This brief covers 16 crystals with the wurtzite structure. The density and lattice parameter c in the table come from my SevenNet-0+D3(BJ) calculations in SevenNet.

```
crystal,density (g/cm³),c (Å)
InN,6.80,5.7573
GaN,6.03,5.2066
CdTe,5.73,7.5597
ZnTe,5.67,7.0546
ZnO,5.56,5.2660
InAs,5.55,7.0599
CdSe,5.52,7.0920
ZnSe,5.26,6.5824
GaAs,5.24,6.6115
InP,4.76,6.7666
CdS,4.74,6.7861
GaP,4.15,6.3074
ZnS,4.14,6.2368
MgTe,3.82,7.4796
AlAs,3.71,6.5963
BP,3.03,5.2676
```

The highest density in the table belongs to InN, at 6.80 g/cm³, and the lowest to BP, at 3.03 g/cm³. In this table, the lattice parameter c and the density show no clear relation. I see no consistent direction for the density in the series ZnO 5.56 g/cm³, ZnS 4.14 g/cm³, ZnSe 5.26 g/cm³, ZnTe 5.67 g/cm³, where one element moves down its group.